For this exercise, the band gap and isotopically pure lattice thermal conductivity at 300 K of 8 crystals of three elements were calculated with r2SCAN, using the unnamed code, and collected in the table below. The mean atomic mass in the table was not a result of the calculations but followed directly from the formula.

| crystal | mean atomic mass (u) | band gap (eV) | lattice thermal conductivity at 300 K, single isotopes (W/(m K)) |
|---|---|---|---|
| Ag2GeTe3 (Cmc2_1) | 112 | 0.29 | 1 |
| SnPb6Te7 (R-3m) | 161 | 0.90 | 1 |
| Al3GaSb4 (R3m) | 80 | 0.95 | 41 |
| Cd4SeS3 (Pmm2) | 78 | 1.33 | 9 |
| RbInTe2 (I4/mcm) | 114 | 1.48 | 1 |
| HfSn3O8 (Cmmm) | 55 | 2.66 | 30 |
| ScTaO4 (P2/c) | 48 | 4.66 | 9 |
| Si3GeO8 (Pmmm) | 24 | 4.95 | 52 |

Averaged over the 3 crystals that contain tellurium, the isotopically pure lattice thermal conductivity at 300 K was 1 W/(m K). The remaining crystals averaged 28 W/(m K). On the whole, the isotopically pure lattice thermal conductivity at 300 K was lower where the mean atomic mass was higher. One exception was Al3GaSb4. Its mean atomic mass of 80 u was higher than the 48 u of ScTaO4, but its isotopically pure lattice thermal conductivity at 300 K of 41 W/(m K) was higher than the 9 W/(m K) of ScTaO4.